Using GPAW with LDA, I obtained the Fermi velocity, density of states near the Fermi level and maximum atomic spin moment of 18 crystals that contain manganese, listed in the table below. I took the geometries from a prior relaxation with PBE. The mean atomic mass follows from the formula alone and is not a result of the calculations.

```
crystal,structure,mean Fermi velocity (×10⁵ m/s),mean atomic mass (u),DOS within 0.2 eV of the Fermi level (states/eV per atom),max. spin moment of an atom (μB)
MnPd3,Cu3Au type,2.978,94,1.067,3.7
MnPtSb,half-Heusler,6.791,124,0.302,3.7
MnCuTe2,P-3m1,4.461,93,0.510,3.7
MnPtAs,half-Heusler,6.096,108,0.282,3.7
MnPt3,Cu3Au type,3.597,160,0.893,3.6
MnPtSn,half-Heusler,4.797,123,0.675,3.6
MnCoPd,P3m1,2.018,73,1.654,3.1
TiMnSb2,P-3m1,3.012,87,0.859,3.1
MnFeNiPt,Pmmm,2.741,91,1.283,3.0
MnCoPt,P3m1,2.301,103,1.516,2.9
MnSb,NiAs type,2.874,88,1.184,2.8
Mn2FeSn,Heusler,2.653,71,0.785,2.7
MnAl,P4/mmm,4.475,41,0.583,2.2
MnAl2Cu,P4/mmm,4.140,43,0.453,2.0
MnCoNi,P3m1,1.834,58,1.807,2.0
MnAl2Ag,P4/mmm,3.804,54,0.497,1.9
MnFe,CsCl type,2.980,55,1.202,1.7
Zr2MnAl,Heusler,2.571,66,0.519,0.0
```

There is a general tendency for the maximum atomic spin moment to be larger when the mean atomic mass is higher. This does not hold for Zr2MnAl and MnAl. Although the mean atomic mass of Zr2MnAl is higher (66 u compared with 41 u), its maximum atomic spin moment of 0.0 μB is smaller than the 2.2 μB of MnAl. For the series MnCoNi 2.0 μB, MnCoPd 3.1 μB, MnCoPt 2.9 μB, in which a single element moves down its group, the maximum atomic spin moment rises at some steps and falls at others.